**Table of outward shift of the neighbours and maximum shift of a host atom for point defects in crystals that contain copper**

I computed the outward shift of the neighbours and maximum shift of a host atom of 17 point defects in crystals that contain copper at the PBEsol level with GPAW, and the table below summarizes the values.

```
crystal     crystal structure                                                defect  mean outward shift of neighbours (Å)  max. shift of a host atom (Å)
KCu3O2                   R-3m                           O vacancy, cell of 23 atoms                                −0.247                           0.65
MgCu2GeTe4                I-4            Cu vacancy (site 1 of 2), cell of 31 atoms                                −0.123                           0.14
GaCuS2                  I-42d                          Cu vacancy, cell of 31 atoms                                −0.091                           0.09
AlInCu2O4               P-3m1                   Al-on-Cu antisite, cell of 32 atoms                                −0.070                           0.17
Ga2Cu                  P4/mmm                          Cu vacancy, cell of 23 atoms                                −0.060                           0.11
Al4CoCu                P4/mmm                          Cu vacancy, cell of 23 atoms                                −0.054                           0.09
Al5Cu                    Cmmm            Al vacancy (site 3 of 3), cell of 35 atoms                                −0.049                           0.21
ZnCu2PbS4                 I-4            Cu vacancy (site 1 of 2), cell of 31 atoms                                −0.043                           0.08
Al3Cu                   P-3m1  Al vacancy (next to 9 Al and 3 Cu), cell of 35 atoms                                −0.033                           0.04
BaCu4As2                 R-3m                          Ba vacancy, cell of 27 atoms                                −0.010                           0.06
AlCu2Sn                 P-6m2                   Cu-on-Al antisite, cell of 32 atoms                                −0.002                           0.02
Al5CuWMo               P4/mmm                    Cu-on-W antisite, cell of 32 atoms                                 0.001                           0.10
ZrCuSiP                P4/nmm                   Si-on-Cu antisite, cell of 32 atoms                                 0.021                           0.11
AlCuAg                   P3m1                   Ag-on-Al antisite, cell of 27 atoms                                 0.022                           0.09
MgCuBi           half-Heusler                          Bi vacancy, cell of 23 atoms                                 0.088                           0.17
AlCuSe2                 I-42d                   Al-on-Se antisite, cell of 32 atoms                                 0.095                           0.31
TaNbCu6Te8              P-42m     Ta-on-Cu antisite (site 2 of 3), cell of 32 atoms                                 0.101                           0.10
```

Within this set, the maximum shift of a host atom and the outward shift of the neighbours vary without any evident connection. The outward shift of the neighbours ranges from −0.247 Å for the O vacancy in KCu3O2 to 0.101 Å for the Ta-on-Cu antisite in TaNbCu6Te8.